Point defects in crystals that contain strontium: change in volume per atom and distance to the site's neighbours

Here are 13 point defects in crystals that contain strontium with their change in volume per atom and distance to the site's neighbours. The values come from SevenNet-0 calculations run in SevenNet.

| crystal | crystal structure | defect | change in volume (%) | mean distance to neighbours (Å) |
|---|---|---|---|---|
| SrNb2PbO6 | P4/mmm | Bi-doped, cell of 40 atoms | −0.212 | 3.0544 |
| SrS2 | I4/mcm | Br-doped, cell of 24 atoms | 1.524 | 2.7382 |
| Sr2NCl | R-3m | C-doped, +1% biaxial strain in the (0001) plane, cell of 28 atoms | 0.467 | 2.6916 |
| Sr2AlGa3Au4 | C222 | Pd-doped, cell of 30 atoms | −0.541 | 2.5297 |
| SrAg2Si2 | I4/mmm | 25% Cu | −3.529 | 2.5104 |
| SrCdPI | Pmm2 | In-doped, cell of 32 atoms | 0.198 | 2.4944 |
| Sr3P4 | Fdd2 | Ge-doped, cell of 28 atoms | 1.124 | 2.3803 |
| Sr2ZrRuO6 | I4/m | 16.7% F | 3.155 | 2.2926 |
| Sr3CrN3 | P6_3/m | In-doped, cell of 28 atoms | 3.142 | 2.1622 |
| SrCu2O3 | Cmmm | F-doped, cell of 36 atoms | 0.487 | 2.0968 |
| BaSrHf2O6 | Cmmm | 12.5% Fe | −0.746 | 2.0683 |
| SrTi2PbO6 | P4mm | 12.5% Ta | −0.192 | 1.9783 |
| Sr2TiSnO6 | I4/m | V-doped, cell of 40 atoms | −0.242 | 1.9657 |

There is no clear trend linking distance to the site's neighbours to change in volume per atom among these crystals. Of all the crystals here, V-doped Sr2TiSnO6 has the smallest distance to the site's neighbours, 1.9657 Å, and Bi-doped SrNb2PbO6 the largest, 3.0544 Å.